For 6 crystals of space group P4/mmm that contain nitrogen, the elastic constant C12 and lattice parameter c were calculated with optB88-vdW. The calculations were run in SIESTA, and the results are collected in the table below.

| crystal | C12 (GPa) | c (Å) |
|---|---|---|
| Li2PbAsN | 45.2 | 4.84 |
| ZrHfN2 | 204.0 | 4.58 |
| ZrTiN2 | 189.1 | 4.44 |
| HfGeN2 | 131.8 | 4.64 |
| La2PN | 57.8 | 5.75 |
| Y2PN | 68.6 | 5.35 |

- The elastic constant C12 ranges from 45.2 GPa for Li2PbAsN to 204.0 GPa for ZrHfN2.
- Crystals with a higher elastic constant C12 tend to have a smaller lattice parameter c.
- The tendency does not hold for ZrHfN2 and ZrTiN2: ZrHfN2 has the higher elastic constant C12, 204.0 GPa against 189.1 GPa, but a larger lattice parameter c, 4.58 Å against 4.44 Å.